Computed net spin moment per atom and lattice parameter b for a set of crystals of space group C2

This table lists 6 crystals of space group C2 together with their net spin moment per atom and lattice parameter b, each computed with rVV10 as implemented in the unnamed plane-wave code.

| crystal | net moment per atom (μB) | b (Å) |
|---|---|---|
| TiVP2Te6 | 0.17 | 11.56 |
| VFeP2S6 | 0.10 | 10.47 |
| VMnP2S6 | 0.20 | 10.39 |
| VCoP2S6 | 0.00 | 10.36 |
| VNiP2S6 | 0.10 | 10.31 |
| VCrP2Se8 | 0.40 | 7.70 |

Across the table, the net spin moment per atom spans from 0.00 μB in VCoP2S6 up to 0.40 μB in VCrP2Se8. For the crystals listed, knowledge of the net spin moment per atom gives little indication of the lattice parameter b.